### Calculated effective electron mass and minimum direct gap for crystals that contain germanium

Below are 8 crystals that contain germanium. For each, the effective electron mass and minimum direct gap are given. The values come from rSCAN calculations in VASP 6.6.1. The geometries come from an earlier relaxation with PBE.

```
crystal           electron mass (mₑ)  minimum direct gap (eV)
Si3Ge3N8 (R-3m)                0.345                    3.102
HfGeSn2O8 (Cm)                 0.328                    2.788
Si4GeSnN8 (R3m)                0.301                    2.705
HfGe5N8 (Pm)                   0.257                    2.030
SiGeSnN4 (Pm)                  0.275                    1.943
ZrSiGe3SnN8 (Pm)               0.300                    1.796
Ge5SnN8 (Pm)                   0.214                    1.782
SiGe3SnPbN8 (Pm)               0.237                    0.962
```

In most cases a larger minimum direct gap goes with a larger effective electron mass. This is a tendency, not a law. Not every pair fits. For HfGe5N8 the minimum direct gap is 2.030 eV and the effective electron mass is 0.257 mₑ. For ZrSiGe3SnN8 they are 1.796 eV and 0.300 mₑ. The effective electron mass of HfGe5N8 is smaller, although its minimum direct gap is larger. Si3Ge3N8 has the largest minimum direct gap in the table, 3.102 eV. SiGe3SnPbN8 has the smallest minimum direct gap, 0.962 eV. Whether each crystal can be made remains open. Some appear only on paper.